**Results for point defects in crystals that contain indium: distance to the site's neighbours and change in volume per atom**

So far I have finished 13 point defects in crystals that contain indium. The table shows their distance to the site's neighbours and change in volume per atom, all calculated with PET-MAD-S 1.6 in UPET.

```
crystal      crystal structure                                         defect  mean distance to neighbours (Å)  change in volume (%)
LaInPtSi2                 Pmm2                                       12.5% Ge                           2.6877                   0.9
InTe                    I4/mmm   25% P, +1% biaxial strain in the (001) plane                           2.9570                  -5.4
In2HgSe4                   I-4                     Al-doped, cell of 35 atoms                           2.4276                  -0.8
InB3Sb2P2                   Pm                                         25% Se                           2.0194                  -0.4
GaInAsP                   P3m1                                         25% Si                           2.4999                   0.8
Al3In3SbAs5                 Cm                                       16.7% Zn                           2.4752                  -0.4
In2SbAs                  P-4m2                     Al-doped, cell of 32 atoms                           2.5859                  -1.2
In8P3N5                   P3m1                                        11.1% S                           2.5635                  -0.3
InN                zinc blende                                        3.7% Zr                           2.0936                  -0.1
AlInAs2                    R3m                     Se-doped, cell of 32 atoms                           2.6706                   0.8
InAs                     I-4m2  25% Cd, −3% biaxial strain in the (001) plane                           2.6148                   0.2
InAg3                    P-6m2                                       8.33% Au                           2.9878                   0.0
AlGa4In2Sb7                R3m                                       14.3% Se                           2.6498                  -1.5
```

I see no clear relation between change in volume per atom and distance to the site's neighbours in this table. The change in volume per atom ranges from -5.4 % for InTe with 25% P to 0.9 % for LaInPtSi2 with 12.5% Ge.